We calculated the formation energy, lattice parameter a, elastic constant C44 and Young's modulus of 6 crystals with the Heusler structure using MACE-MPA-0 as implemented in MACE, and the results are collected in the following table.

\begin{tabular}{lrrrr}
\hline
crystal & formation energy (eV/atom) & a (Å) & C44 (GPa) & Young's modulus (GPa) \\
\hline
TaAlFe2 & -0.42 & 5.9137 & 133.58 & 318 \\
ZrAlCu2 & -0.37 & 6.2438 & 78.48 & 154 \\
Li2TmIn & -0.27 & 6.8069 & 48.03 & 77 \\
ZnNi2Ge & -0.23 & 5.8262 & 57.96 & 55 \\
MnInNi2 & -0.11 & 6.0771 & 88.79 & 108 \\
NbAlMo2 & -0.04 & 6.3826 & 55.26 & 50 \\
\hline
\end{tabular}

The highest elastic constant C44 in the table is found for TaAlFe2, at 133.58 GPa, and the lowest for Li2TmIn, at 48.03 GPa. In general, a higher elastic constant C44 goes along with a higher Young's modulus in this set. For ZnNi2Ge and Li2TmIn the tendency does not hold. With 57.96 GPa, the elastic constant C44 of ZnNi2Ge is higher than the 48.03 GPa of Li2TmIn, yet its Young's modulus, 55 GPa, is lower than 77 GPa.